Calculations with PET-OMat-S, run in UPET, provide the mean nearest-neighbour distance and density of the 9 crystals of space group Cmmm listed below. The mean atomic mass given in the table is derived from the composition rather than from the calculations.

```
crystal     mean nearest-neighbour distance (Å)  density (g/cm³)  mean atomic mass (u)
NbW5                                     2.7521            17.01                168.68
ZrHf                                     3.0973             9.91                134.86
Pt2PbO3                                  2.1530            11.27                107.56
FeMo                                     2.5994             9.18                 75.90
Fe3Pd                                    2.4831             8.85                 68.49
NiIr2RuSi8                               2.4092             7.09                 64.07
Ta2O5                                    1.9494             7.41                 63.13
ZrSnS4                                   2.5355             3.95                 56.36
TiGeO4                                   1.9301             4.98                 30.75
```

A larger mean nearest-neighbour distance is usually accompanied by a higher mean atomic mass in this table. An exception is ZrSnS4 compared with Pt2PbO3. Its mean nearest-neighbour distance is larger: 2.5355 Å versus 2.1530 Å. Its mean atomic mass is lower: 56.36 u versus 107.56 u. The extremes of the mean nearest-neighbour distance in this set are ZrHf, at 3.0973 Å, and TiGeO4, at 1.9301 Å, the former being the largest and the latter the smallest.